Table of band gap and maximum atomic spin moment for crystals that contain hydrogen

I calculated band gap and maximum atomic spin moment for 7 crystals that contain hydrogen with revPBE, using GPAW. The results are collected in the table below. The geometries had been relaxed with PBEsol before I ran these calculations.

| crystal | structure | band gap (eV) | max. spin moment of an atom (μB) |
|---|---|---|---|
| Cs2MnHF5 | I4mm | 2.8 | 2.8 |
| Cs2MnH6 | Fm-3m | 2.7 | 3.0 |
| Cs2MnH5F | I4mm | 2.0 | 2.9 |
| Cs2MnH3F3 | Fmm2 | 1.8 | 2.8 |
| LiVH4 | I4_1md | 0.0 | 1.7 |
| LiVP3HO10 | C2 | 0.0 | 1.8 |
| Cs2TiInH6 | Fm-3m | 0.0 | 0.7 |

On the whole, a larger maximum atomic spin moment goes with a larger band gap in this table. This does not hold for Cs2MnH5F and Cs2MnHF5. Although Cs2MnH5F has the larger maximum atomic spin moment (2.9 μB against 2.8 μB), its band gap of 2.0 eV is smaller than that of Cs2MnHF5, 2.8 eV.